Point defects in crystals that contain nitrogen, computed outward shift of the neighbours and defect formation energy

Below are the outward shift of the neighbours and defect formation energy of 10 point defects in crystals that contain nitrogen, each obtained from a PBEsol calculation in VASP.

| crystal | crystal structure | defect | mean outward shift of neighbours (Å) | defect formation energy (eV) |
|---|---|---|---|---|
| ScInN2 | Pmm2 | Sc-on-In antisite (site 1 of 3), cell of 24 atoms | -0.06 | -4.6 |
| Al2Ga9InN12 | Cm | Al-on-Ga antisite (site 4 of 6), cell of 24 atoms | -0.05 | -1.7 |
| ZrHfTiN3 | Imm2 | Ti-on-Zr antisite, cell of 30 atoms | -0.05 | 0.1 |
| HfTi2CN2 | I4mm | Ti-on-Hf antisite, cell of 30 atoms | -0.03 | 0.2 |
| WMoN2 | P-6m2 | N vacancy (next to 6 Mo), cell of 31 atoms | -0.01 | 0.6 |
| Sc2AlInN4 | P2/m | Al-on-Sc antisite (site 2 of 2), cell of 32 atoms | -0.08 | 1.5 |
| Zr5CN4 | C2/m | N vacancy (site 2 of 2), cell of 29 atoms | 0.08 | 3.4 |
| Sc3AlN4 | P2/m | N vacancy (site 5 of 6), cell of 31 atoms | 0.06 | 4.0 |
| Hf4CN3 | R-3m | Hf vacancy (next to 3 C and 3 N), cell of 31 atoms | 0.09 | 5.3 |
| GaAlN2 | Pm | Ga vacancy (site 4 of 4), cell of 31 atoms | 0.18 | 7.6 |

Range of the outward shift of the neighbours: from -0.08 Å for the Al-on-Sc antisite in Sc2AlInN4 to 0.18 Å for the Ga vacancy in GaAlN2. Where the defect formation energy is higher, the outward shift of the neighbours is usually larger too.

The Al-on-Sc antisite in Sc2AlInN4 has a higher defect formation energy than the Al-on-Ga antisite in Al2Ga9InN12 (1.5 eV against -1.7 eV). Its outward shift of the neighbours is nevertheless smaller: -0.08 Å against -0.05 Å. Averaged over the 3 crystals that contain indium, the outward shift of the neighbours is -0.06 Å. Averaged over the others, it is 0.05 Å.

Conventions: neutral defects, energies relative to the pure elements for exchanged atoms.